Density and mean nearest-neighbour distance of crystals of two elements

Below are the density and mean nearest-neighbour distance of 9 crystals of two elements. We calculated them with PET-OMat-S, using UPET 0.3.1. Unlike the other values, the mean atomic mass is simply worked out from the formula.

```
crystal   structure  mean atomic mass (u)  density (g/cm³)  mean nearest-neighbour distance (Å)
Si5C3            Cm                  22.1            2.854                               1.8652
BeCo      CsCl type                  34.0            6.483                               2.2442
Al3W         I4/mmm                  66.2            7.244                               2.7071
Si5Sn7         P3m1                  80.9            4.585                               2.6069
LiCd3      P6_3/mmc                  86.0            6.993                               3.0049
CuSn3      P6_3/mmc                 104.9            6.953                               2.7741
CuSn3    Cu3Au type                 104.9            7.309                               3.2304
ZrTe      NiAs type                 109.4            7.554                               2.9362
Ta4W3          R-3m                 182.2           16.991                               2.7663
```

Compare the mean atomic mass with the density. In most cases the crystal whose mean atomic mass is higher also has the higher density. Compare CuSn3 (P6_3/mmc) and Al3W. CuSn3 (P6_3/mmc) has the higher mean atomic mass, 104.9 u against 66.2 u. But its density, 6.953 g/cm³, is lower than the 7.244 g/cm³ of Al3W. CuSn3 (P6_3/mmc) has the heavier atoms, yet it is the less dense of the two. The reason is space. Its volume per atom is 25.057 Å³, against 15.174 Å³ for Al3W. Density is mean atomic mass over volume per atom, so this settles it.